For this numerical experiment the band gaps of 10 crystals that contain gallium were calculated with HSE06, using the unnamed code, and the results are collected in the following table. The geometries entering the calculations had been obtained earlier by relaxation with rVV10. The mean atomic mass in the table is not a result of the calculations but follows directly from the chemical formula.

| crystal | structure | mean atomic mass (u) | band gap (eV) |
|---|---|---|---|
| AlGa2BN4 | Cm | 29.16 | 3.1 |
| GaP | P6_3/mmc | 50.35 | 1.2 |
| ScGaBN3 | Amm2 | 27.92 | 1.8 |
| Ga4GeTe7 | P-3m1 | 103.73 | 0.0 |
| ScGaGe2Te5 | P3m1 | 99.77 | 0.0 |
| Ga2CoS4 | P-3m1 | 46.66 | 0.0 |
| AlGaBN3 | P-3m1 | 24.92 | 2.7 |
| Ga2Te2Se | R-3m | 94.72 | 0.0 |
| ScGaGe2S5 | P3m1 | 46.69 | 0.5 |
| GaB3P2N2 | Pmm2 | 24.01 | 1.2 |

For the 4 crystals that contain boron, the mean band gap is 2.2 eV, and for all other crystals in the table it is 0.3 eV. As a rule, though not without exceptions, the crystals with a larger band gap are those with a lower mean atomic mass. Not all crystals follow the trend, as AlGa2BN4 and GaB3P2N2 show. The band gap is larger for AlGa2BN4 (3.1 eV versus 1.2 eV), but the mean atomic mass of AlGa2BN4, 29.16 u, is higher than that of GaB3P2N2, 24.01 u.

It should be kept in mind that such calculations cannot tell whether each of these crystals can be made, and several are known only on paper.